Films that contain nitrogen: electron affinity and minimum direct gap

The table lists electron affinity and minimum direct gap for 12 films that contain nitrogen. All values were calculated at the LDA level with SIESTA. We did not relax the structures again here. They had already been relaxed with PBE.

```
crystal          crystal structure    film  electron affinity (eV)  minimum direct gap (eV)
Sc2AlN3(10-10)               P-3m1   8.1 Å                     3.3                      0.8
GaN(110)               zinc blende   9.7 Å                     4.5                      1.6
Al2PN(11-20)                  P3m1   7.0 Å                     3.9                      1.5
MgAl2N2(11-20)                R-3m   4.5 Å                     3.7                      0.3
Sc3InN4(110)                P4/mmm   4.6 Å                     3.1                      1.0
Sc2InN3(001)                  Immm  19.4 Å                     3.2                      0.5
ScAlN2(110)                 P4/mmm   8.7 Å                     2.6                      1.3
ScGaN2(11-20)                 P3m1   6.7 Å                     2.6                      2.0
Si2GeN4(010)                P2_1/m   7.5 Å                     5.2                      0.8
GaIn2N3(100)                Cmc2_1  15.6 Å                     5.0                      0.5
NbNO(001)                   P2_1/c   5.1 Å                     5.1                      1.5
Al2InP2N(11-20)               P3m1   7.5 Å                     4.2                      1.2
```

Si2GeN4(010) and NbNO(001) have nearly the same electron affinity, 5.2 eV and 5.1 eV. Their minimum direct gap differs clearly: 0.8 eV against 1.5 eV. We see no clear pattern between electron affinity and minimum direct gap in this set. Averaged over the 5 crystals that contain scandium, the electron affinity is 3.0 eV. For the rest it is 4.5 eV.